### Band gap and volume per atom for crystals that contain oxygen: calculated values

For 8 crystals that contain oxygen, the band gap and volume per atom were calculated with PBE, using CP2K, and are collected in the following table. The mean atomic mass is not a result of the calculations but follows directly from the formula.

```
crystal     structure  band gap (eV)  mean atomic mass (u)  volume per atom (Å³)
CsGaRu2O6      P4/mmm            0.0                  50.1                13.614
CdSeO4           Cmcm            1.5                  42.6                15.337
Ba3SrNb2O9   P6_3/mmc            3.3                  55.3                17.285
Sr2TiPbO6        P4mm            0.5                  52.6                15.309
La2CuO4          Cmce            0.0                  57.9                14.175
AlPO4            P2_1            5.4                  20.3                15.977
MgZnAl4O8       F-43m            4.3                  23.3                 9.807
SiGe2SnO8          Pm            1.1                  35.0                10.130
```

Where the band gap is larger, the mean atomic mass is mostly lower. An exception is seen with Ba3SrNb2O9 and CsGaRu2O6: Ba3SrNb2O9 has the larger band gap (3.3 eV against 0.0 eV), yet its mean atomic mass (55.3 u) is higher than that of CsGaRu2O6 (50.1 u). These results say nothing about whether each crystal can be made, and some of the crystals exist only on paper.